### Calculated maximum zone-centre phonon frequencies without LO shift of crystals of space group Pm

Below are 16 crystals of space group Pm with their maximum zone-centre phonon frequencies without LO shift. The values come from calculations with PET-OMAD-S, run in UPET 0.3.1. Unlike the other values, the mean atomic mass follows directly from the formula.

<table>
<tr><th>crystal</th><th>max. phonon at Γ, no LO shift (cm⁻¹)</th><th>mean atomic mass (u)</th></tr>
<tr><td>PtIrSiGe</td><td>399.37</td><td>122.00</td></tr>
<tr><td>PdPt3Si2Ge2</td><td>375.23</td><td>111.64</td></tr>
<tr><td>ZrPt3Si3Ge</td><td>364.13</td><td>104.17</td></tr>
<tr><td>Si5GeSb8</td><td>337.93</td><td>84.80</td></tr>
<tr><td>In6AsP5</td><td>328.63</td><td>76.56</td></tr>
<tr><td>Si3Sn4C</td><td>770.48</td><td>71.39</td></tr>
<tr><td>Hf2GeN4</td><td>873.80</td><td>69.38</td></tr>
<tr><td>ZrNb2RuSi4</td><td>420.85</td><td>61.31</td></tr>
<tr><td>Ga3In2Sb3N8</td><td>758.59</td><td>57.26</td></tr>
<tr><td>GaAl3As4</td><td>353.58</td><td>56.29</td></tr>
<tr><td>Ti3WSi4</td><td>461.26</td><td>54.97</td></tr>
<tr><td>In3BN4</td><td>993.70</td><td>51.41</td></tr>
<tr><td>Ta2NbPO10</td><td>1242.41</td><td>46.13</td></tr>
<tr><td>TaNb2VO10</td><td>973.85</td><td>41.26</td></tr>
<tr><td>YGa2BN4</td><td>1009.34</td><td>36.90</td></tr>
<tr><td>Si5GeP8</td><td>543.68</td><td>32.92</td></tr>
</table>

Ta2NbPO10 has the highest maximum zone-centre phonon frequency without LO shift in the table, 1242.41 cm⁻¹. In6AsP5 has the lowest maximum zone-centre phonon frequency without LO shift, 328.63 cm⁻¹. In general, the higher the mean atomic mass, the lower the maximum zone-centre phonon frequency without LO shift. PtIrSiGe and In6AsP5 go against this. The mean atomic mass of PtIrSiGe is higher, 122.00 u against 76.56 u. Yet its maximum zone-centre phonon frequency without LO shift is higher, 399.37 cm⁻¹ against 328.63 cm⁻¹. Ga3In2Sb3N8 and GaAl3As4 nearly match in mean atomic mass, at 57.26 u and 56.29 u. They differ clearly in maximum zone-centre phonon frequency without LO shift, at 758.59 cm⁻¹ and 353.58 cm⁻¹. The mean maximum zone-centre phonon frequency without LO shift is 908.86 cm⁻¹ for the 4 crystals that contain nitrogen and 547.62 cm⁻¹ for the rest.